## Computed band gap, density and lattice parameter a for crystals of space group C2/m that contain oxygen

Listed here are 9 crystals of space group C2/m that contain oxygen together with their band gap, density and lattice parameter a, which were computed with rSCAN using VASP. The mean atomic mass needs no calculation of the crystal and is obtained from the formula alone.

\begin{tabular}{lrrrr}
\hline
crystal & mean atomic mass (u) & band gap (eV) & density (g/cm³) & a (Å) \\
\hline
Hf5N5O2 & 82.87 & 0.0 & 12.0 & 10.340 \\
MgTa2O6 & 53.58 & 4.9 & 7.2 & 9.830 \\
GaInO3 & 46.51 & 2.1 & 6.7 & 11.240 \\
HfTi3O8 & 37.51 & 2.3 & 5.7 & 9.277 \\
HfSi3O8 & 32.56 & 4.1 & 6.1 & 8.542 \\
Li5TaO5 & 26.88 & 4.3 & 4.6 & 9.702 \\
Mg2SiGeO6 & 24.53 & 4.5 & 4.7 & 9.201 \\
Si3GeO8 & 23.74 & 4.8 & 4.8 & 8.453 \\
Li3AlGa2O6 & 23.60 & 2.7 & 4.9 & 8.594 \\
\hline
\end{tabular}

Of all the crystals in the table, GaInO3 shows the largest lattice parameter a (11.240 Å) and Si3GeO8 the smallest (8.453 Å). In general, a higher mean atomic mass goes along with a larger lattice parameter a in this set. HfSi3O8 and Mg2SiGeO6 go against this: HfSi3O8 has the higher mean atomic mass of the two (32.56 u against 24.53 u), yet its lattice parameter a is smaller (8.542 Å against 9.201 Å).